This table covers 18 crystals that contain nickel. It shows net spin moment per atom, degree of spin polarisation near the Fermi level and Fermi velocity. Each value is a PBEsol result from GPAW. Each crystal structure was first relaxed with PBE, then used in these calculations.

\begin{tabular}{lrrr}
\hline
crystal & net moment per atom (μB) & degree of spin polarisation (\%) & mean Fermi velocity (×10⁵ m/s) \\
\hline
CoNiPt2 (Cmmm) & 0.85 & 63.6 & 2.92 \\
CoNiCu2 (P2/m) & 0.51 & 64.8 & 2.51 \\
FeCoNi2 (I-4m2) & 1.39 & 67.6 & 2.50 \\
CoNiRu2 (Pmmm) & 0.34 & 5.2 & 3.36 \\
Fe2NiPt (P2/m) & 1.60 & 56.2 & 3.10 \\
MnGaNiPt (F-43m) & 1.04 & 29.5 & 4.79 \\
MnCoNiPt (P4mm) & 1.23 & 1.3 & 1.94 \\
Co2NiRh (P3m1) & 1.15 & 40.4 & 2.81 \\
Mn2CoNi (P2/m) & 1.52 & 8.4 & 2.02 \\
MnFeNi2 (Pmmm) & 1.83 & 37.9 & 2.92 \\
FeNiAu2 (P4/mmm) & 0.95 & 76.5 & 2.08 \\
MnNiSb (half-Heusler) & 1.33 & 95.8 & 7.87 \\
MnNiPI (P3m1) & 0.76 & 53.2 & 3.02 \\
BeNiO2 (P3m1) & 0.50 & 84.0 & 1.16 \\
NiPt (R-3m) & 0.50 & 66.6 & 3.19 \\
CrFeNiPt (P4mm) & 0.87 & 14.7 & 2.68 \\
AlFeNiRu (F-43m) & 1.01 & 62.9 & 2.39 \\
Fe2CoNi (Cmmm) & 1.84 & 53.5 & 2.90 \\
\hline
\end{tabular}

Compare degree of spin polarisation near the Fermi level with net spin moment per atom. No clear pattern emerges in this table.